The following table summarizes calculated electron affinity, maximum atomic spin moment and ionisation energy for 6 films with (001) faces. The calculations employed PBEsol as implemented in VASP.

| crystal | crystal structure | film | electron affinity (eV) | max. spin moment of an atom (μB) | ionisation energy (eV) |
|---|---|---|---|---|---|
| K2MnF4(001) | I4/mmm | 19.7 Å | 1.0 | 4.54 | 2.06 |
| GdScO3(001) | Pnma | 10.9 Å | 2.7 | 6.78 | 5.58 |
| HfVO4(001) | P2_1 | 9.9 Å | 2.7 | 1.07 | 2.76 |
| Hf3V2O10(001) | – | 8 Å, V at the surface | 4.1 | 0.92 | 4.83 |
| BaFe2Se3(001) | Pnma | 4.5 Å | 4.6 | 3.17 | 4.75 |
| V4GaS8(001) | F-43m | 4.8 Å | 5.2 | 0.70 | 5.24 |

- Of all entries, GdScO3(001) shows the largest maximum atomic spin moment, 6.78 μB, whereas the maximum atomic spin moment of V4GaS8(001), 0.70 μB, is the smallest.
- The maximum atomic spin moment generally runs counter to the electron affinity, being smaller in crystals whose electron affinity is larger.
- This tendency is not without exceptions. Although GdScO3(001) has the larger electron affinity (2.7 eV against 1.0 eV for K2MnF4(001)), its maximum atomic spin moment of 6.78 μB is larger than that of K2MnF4(001), 4.54 μB.
- Crystals that contain vanadium, 3 in number, show a mean maximum atomic spin moment of 0.90 μB, whereas the others show a mean of 4.83 μB.